Data on maximum shift of a host atom and outward shift of the neighbours for point defects in crystals that contain aluminium

Calculations with PBE+D3(BJ) in GPAW give the maximum shift of a host atom and outward shift of the neighbours of 11 point defects in crystals that contain aluminium, collected in the table.

```
crystal	crystal structure	defect	max. shift of a host atom (Å)	mean outward shift of neighbours (Å)
Al8Se5S3	P3m1	Se vacancy (site 5 of 5), cell of 47 atoms	0.38	-0.38
Al4Se3S	P3m1	Se vacancy (site 3 of 3), cell of 31 atoms	0.26	-0.25
AlGa2AsP2	P3m1	As vacancy, cell of 23 atoms	0.28	-0.23
AlGaInAs3	P3m1	As vacancy (next to 1 Al and 3 Ga), cell of 23 atoms	0.58	-0.22
Al4SeS3	P3m1	S vacancy (site 1 of 3), cell of 31 atoms	0.21	-0.20
AlAs	zinc blende	Al vacancy, cell of 31 atoms	0.19	-0.19
Al2Se2BrCl	Pmm2	Al vacancy (next to 2 Cl and 4 Se), −1.2% biaxial strain in the (001) plane, cell of 23 atoms	0.72	-0.02
GaAlP2	R3m	P-on-Al antisite, cell of 28 atoms	0.11	0.03
Al2SeS	P-6m2	Se-on-S antisite, cell of 32 atoms	0.05	0.04
Al4TeSe2S	P3m1	Se-on-S antisite, cell of 32 atoms	0.06	0.06
Al2AsP	P-4m2	As-on-Al antisite, cell of 32 atoms	0.18	0.13
```

The outward shift of the neighbours spans from -0.38 Å for the Se vacancy in Al8Se5S3 to 0.13 Å for the As-on-Al antisite in Al2AsP. Crystals with a larger outward shift of the neighbours tend to have a smaller maximum shift of a host atom. The trend does not hold for the Al vacancy in Al2Se2BrCl and the Se vacancy in Al4Se3S. Although the outward shift of the neighbours of the Al vacancy in Al2Se2BrCl is larger (-0.02 Å versus -0.25 Å), its maximum shift of a host atom, 0.72 Å, is larger than that of the Se vacancy in Al4Se3S, 0.26 Å.